Point defects in crystals that contain lead: density of states near the Fermi level and outward shift of the neighbours

The density of states near the Fermi level and outward shift of the neighbours given here for 17 point defects in crystals that contain lead were calculated, with PBE as the method and VASP as the code.

| crystal | crystal structure | defect | DOS within 0.4 eV of the Fermi level (states/eV per atom) | mean outward shift of neighbours (Å) |
|---|---|---|---|---|
| Au2PbP2 | Cmcm | P vacancy, cell of 29 atoms | 0.32 | 0.08 |
| Nb6SnPb | Pm-3 | Pb-on-Nb antisite, cell of 32 atoms | 0.83 | 0.07 |
| GaPb3 | P6_3/mmc | Pb-on-Ga antisite, cell of 24 atoms | 0.56 | 0.05 |
| Re2PbO6 | R-3m | O vacancy (site 2 of 3), cell of 26 atoms | 0.46 | 0.03 |
| TiTaPb2O6 | P4/mmm | Pb vacancy, cell of 29 atoms | 0.15 | 0.03 |
| Rh6GePb | P-6m2 | Rh vacancy (site 2 of 2), cell of 23 atoms | 1.03 | -0.02 |
| Pd2PbAs2 | P4/nmm | Pb vacancy, cell of 29 atoms | 0.48 | -0.02 |
| CaSn2Pb | P2/m | Sn vacancy (site 3 of 4), cell of 23 atoms | 0.51 | -0.03 |
| Li4Mg2SnPb | R-3m | Sn vacancy, cell of 31 atoms | 0.26 | -0.04 |
| Nb3Pb | Pm-3n | Nb-on-Pb antisite, cell of 32 atoms | 1.01 | -0.05 |
| Li2InPb | P4/mmm | Pb vacancy, cell of 31 atoms | 0.34 | -0.07 |
| Ag5Pb2O6 | P-31m | O vacancy, cell of 25 atoms | 0.18 | -0.09 |
| Ta6GaPb | Pm-3 | Pb vacancy, cell of 31 atoms | 1.16 | -0.12 |
| GePb | zinc blende | Ge-on-Pb antisite, cell of 32 atoms | 0.22 | -0.22 |
| LaAl2Pb2 | P-3m1 | Al-on-Pb antisite, cell of 30 atoms | 0.48 | -0.32 |
| Si4GePb | P3m1 | Si vacancy (site 2 of 4), cell of 23 atoms | 0.25 | -0.59 |
| Sr2GaIn2Pb | P3m1 | Pb vacancy, cell of 23 atoms | 0.53 | -0.64 |

The P vacancy in Au2PbP2 has the largest outward shift of the neighbours in the table, 0.08 Å, and the Pb vacancy in Sr2GaIn2Pb the smallest, -0.64 Å. For these crystals, knowing the outward shift of the neighbours tells you little about the density of states near the Fermi level.